Computed band gap and electron affinity of films that contain aluminium

The following band gap and electron affinity values were obtained from CP2K calculations with LDA. The set comprised 13 films that contain aluminium. The geometries used were taken from prior relaxations with PBEsol.

| crystal | crystal structure | film | band gap (eV) | electron affinity (eV) |
|---|---|---|---|---|
| Al2In2As3P(010) | Cm | 10.3 Å | 0.84 | 4.4 |
| Al2Ga2InAs5(11-20) | R3m | 6.1 Å | 0.26 | 4.9 |
| Al2Ga2InSb5(11-20) | R3m | 4.4 Å | 1.17 | 3.9 |
| Al2PN(11-20) | P3m1 | 3.5 Å | 2.60 | 3.3 |
| AlGaInAs3(010) | Imm2 | 8.2 Å | 0.97 | 4.1 |
| Sc2Al2InN5(100) | C2/m | 13.2 Å | 0.34 | 3.9 |
| AlIn2N3(100) | Cmc2_1 | 15.3 Å | 0.88 | 4.7 |
| Y2ScAlO6(11-20) | R-3 | 8.2 Å | 3.58 | 2.8 |
| Al5As4P(100) | I-4 | 8.9 Å | 0.22 | 4.7 |
| AlGa3As3P(11-20) | R3m | 9.9 Å | 0.74 | 4.4 |
| AlInSbAs(11-20) | P3m1 | 8.7 Å | 1.16 | 4.0 |
| AlGa2N3(11-20) | P3m1 | 4.7 Å | 1.32 | 4.4 |
| Al4C3(11-20) | R-3m | 6.7 Å | 1.41 | 3.5 |

In most cases, the crystals with the larger electron affinity showed the smaller band gap. The trend did not hold for AlGa2N3(11-20) compared with Sc2Al2InN5(100). Although AlGa2N3(11-20) had the larger electron affinity (4.4 eV versus 3.9 eV), its band gap (1.32 eV) was larger than that of Sc2Al2InN5(100) (0.34 eV). The largest electron affinity in the table belonged to Al2Ga2InAs5(11-20), at 4.9 eV, and the smallest to Y2ScAlO6(11-20), at 2.8 eV.